**Effective hole mass and effective electron mass for a set of crystals of space group C2/m**

This entry covers 9 crystals of space group C2/m. Their effective hole mass and effective electron mass were calculated with r2SCAN, using VASP. The crystal structures had been relaxed with PBEsol before these calculations. Mean atomic masses are taken from the formulas.

<table>
<tr><th>crystal</th><th>mean atomic mass (u)</th><th>hole mass (mₑ)</th><th>electron mass (mₑ)</th></tr>
<tr><td>Sc6GaInN8</td><td>35</td><td>0.39</td><td>0.329</td></tr>
<tr><td>Sc5GaN6</td><td>32</td><td>0.44</td><td>0.304</td></tr>
<tr><td>YSc2Al3N6</td><td>29</td><td>0.47</td><td>0.383</td></tr>
<tr><td>Y2ScGaN4</td><td>44</td><td>0.52</td><td>0.320</td></tr>
<tr><td>Ca2CdC3N6</td><td>26</td><td>1.11</td><td>0.858</td></tr>
<tr><td>Li2AlGaO4</td><td>22</td><td>1.18</td><td>0.484</td></tr>
<tr><td>SiGe3O8</td><td>31</td><td>1.30</td><td>0.299</td></tr>
<tr><td>Li2CdGeO4</td><td>33</td><td>1.54</td><td>0.381</td></tr>
<tr><td>Cd2As2O7</td><td>44</td><td>1.59</td><td>0.294</td></tr>
</table>

Ca2CdC3N6 has the largest effective electron mass in the table, at 0.858 mₑ. Cd2As2O7 has the smallest, at 0.294 mₑ. Crystals with a larger effective electron mass mostly have a lower mean atomic mass. The tendency has exceptions.

Sc6GaInN8 has a larger effective electron mass than SiGe3O8, at 0.329 mₑ against 0.299 mₑ. Yet its mean atomic mass is higher, at 35 u against 31 u. SiGe3O8 and Cd2As2O7 match closely in effective electron mass (0.299 mₑ, 0.294 mₑ). Their mean atomic mass values of 31 u and 44 u do not. Averaged over the 3 crystals that contain cadmium, the effective electron mass is 0.511 mₑ. Averaged over all others, it is 0.353 mₑ.